Calculated band gap, maximum zone-centre phonon frequency without LO shift and formation energy of crystals that contain caesium

For 10 crystals that contain caesium I computed the band gap, maximum zone-centre phonon frequency without LO shift and formation energy with PBEsol. The calculations were carried out in VASP 6.6.1, and the table summarizes the results.

| crystal | structure | band gap (eV) | max. phonon at Γ, no LO shift (cm⁻¹) | formation energy (eV/atom) |
|---|---|---|---|---|
| CsAuTe | Pmma | 1.056 | 201 | -0.66 |
| CsNaS | P4/nmm | 2.527 | 215 | -1.10 |
| Cs4BrN | P-43m | 0.000 | 224 | -0.19 |
| CsNa3S2 | C2/m | 1.941 | 262 | -1.02 |
| CsCuSe2 | Cmcm | 0.749 | 307 | -0.53 |
| CsY2AsC | P4mm | 0.301 | 347 | -0.33 |
| CsLiMoSe4 | F-43m | 1.073 | 360 | -0.56 |
| CsLiCl2 | P4/nmm | 5.167 | 385 | -1.95 |
| Cs2PtGe2 | P-3m1 | 0.276 | 395 | -0.05 |
| CsTiCuN2 | P-4m2 | 0.429 | 529 | -0.63 |

The band gap ranges from 0.000 eV for Cs4BrN to 5.167 eV for CsLiCl2. As a rule, though not without exception, a crystal with a larger band gap has a lower formation energy here. I find a departure from this tendency in CsCuSe2 and CsTiCuN2. The band gap is 0.749 eV for CsCuSe2 and 0.429 eV for CsTiCuN2, so it is larger for CsCuSe2, yet the formation energy of CsCuSe2, -0.53 eV/atom, is higher than the -0.63 eV/atom of CsTiCuN2.

Band gaps calculated with PBEsol are usually smaller than measured ones.